# Computed lattice parameter a and longitudinal speed of sound for a set of crystals of space group Pa-3

The following table reports calculated lattice parameter a and longitudinal speed of sound for 11 crystals of space group Pa-3, obtained with PBEsol in Quantum ESPRESSO 7.5.

```
crystal  a (Å)  longitudinal speed of sound (km/s)
SiO2      4.45                               11.83
GeO2      4.71                                8.34
SnO2      5.11                                6.88
RuS2      5.58                                7.71
CuS2      5.70                                5.74
RuSe2     5.91                                6.00
OsSe2     5.93                                5.50
RuTe2     6.40                                5.19
PtSb2     6.46                                4.35
AuSb2     6.67                                3.56
CdTe2     7.12                                3.14
```

Values of the longitudinal speed of sound span the interval between 3.14 km/s, found for CdTe2, and 11.83 km/s, found for SiO2. In general, the lattice parameter a decreases as the longitudinal speed of sound increases, so that a higher longitudinal speed of sound mostly goes with a smaller lattice parameter a. Comparing RuS2 and SnO2 shows a deviation from this behaviour, since RuS2 combines a higher longitudinal speed of sound (7.71 km/s against 6.88 km/s) with a lattice parameter a that is larger (5.58 Å against 5.11 Å). The 3 crystals that contain oxygen have a mean longitudinal speed of sound of 9.02 km/s, compared with 5.15 km/s for the remaining crystals. Along the series SiO2 11.83 km/s, GeO2 8.34 km/s, SnO2 6.88 km/s, in which a single element is replaced by the next member down its group, the longitudinal speed of sound decreases at every step.